# Calculated band gap, electron affinity and ionisation energy for films with (11-20) faces that contain sulfur

For 11 films with (11-20) faces that contain sulfur, band gap, electron affinity and ionisation energy were calculated with r2SCAN using GPAW. The results are given below.

```json
[
  {"crystal": "CsLuS2(11-20)", "crystal structure": "R-3m", "film": "5.9 Å", "band gap (eV)": 2.2, "electron affinity (eV)": 1.8, "ionisation energy (eV)": 4.005},
  {"crystal": "NaS(11-20)", "crystal structure": "P6_3/mmc", "film": "11.2 Å", "band gap (eV)": 1.6, "electron affinity (eV)": 2.7, "ionisation energy (eV)": 4.307},
  {"crystal": "Zn2BeSe2S(11-20)", "crystal structure": "P3m1", "film": "9.5 Å", "band gap (eV)": 2.8, "electron affinity (eV)": 3.2, "ionisation energy (eV)": 6.033},
  {"crystal": "MgCdSeS(11-20)", "crystal structure": "P3m1", "film": "6.2 Å", "band gap (eV)": 2.8, "electron affinity (eV)": 3.5, "ionisation energy (eV)": 6.215},
  {"crystal": "CdPbTeS(11-20)", "crystal structure": "R3m", "film": "8.4 Å", "band gap (eV)": 1.5, "electron affinity (eV)": 3.6, "ionisation energy (eV)": 5.093},
  {"crystal": "Cd2SeS(11-20)", "crystal structure": "P3m1", "film": "4.2 Å", "band gap (eV)": 2.6, "electron affinity (eV)": 3.6, "ionisation energy (eV)": 6.272},
  {"crystal": "CdZnS2(11-20)", "crystal structure": "R3m", "film": "7.9 Å", "band gap (eV)": 2.4, "electron affinity (eV)": 3.9, "ionisation energy (eV)": 6.293},
  {"crystal": "CdHgTeS(11-20)", "crystal structure": "R3m", "film": "6.7 Å", "band gap (eV)": 1.6, "electron affinity (eV)": 4.0, "ionisation energy (eV)": 5.540},
  {"crystal": "Hg2TeS(11-20)", "crystal structure": "R3m", "film": "8.8 Å", "band gap (eV)": 1.0, "electron affinity (eV)": 4.4, "ionisation energy (eV)": 5.413},
  {"crystal": "CdHgS2(11-20)", "crystal structure": "R3m", "film": "8.3 Å", "band gap (eV)": 1.5, "electron affinity (eV)": 4.5, "ionisation energy (eV)": 6.035},
  {"crystal": "CrCuS2(11-20)", "crystal structure": "R3m", "film": "6.9 Å", "band gap (eV)": 0.2, "electron affinity (eV)": 5.0, "ionisation energy (eV)": 5.164}
]
```

The largest value of electron affinity is found for CrCuS2(11-20), the smallest for CsLuS2(11-20). The two values are 5.0 eV and 1.8 eV. Crystals with a larger band gap mostly have a smaller electron affinity. The tendency does not hold for Cd2SeS(11-20) compared with NaS(11-20). Although the band gap of Cd2SeS(11-20) is larger (2.6 eV against 1.6 eV), its electron affinity, 3.6 eV, is larger than the 2.7 eV of NaS(11-20).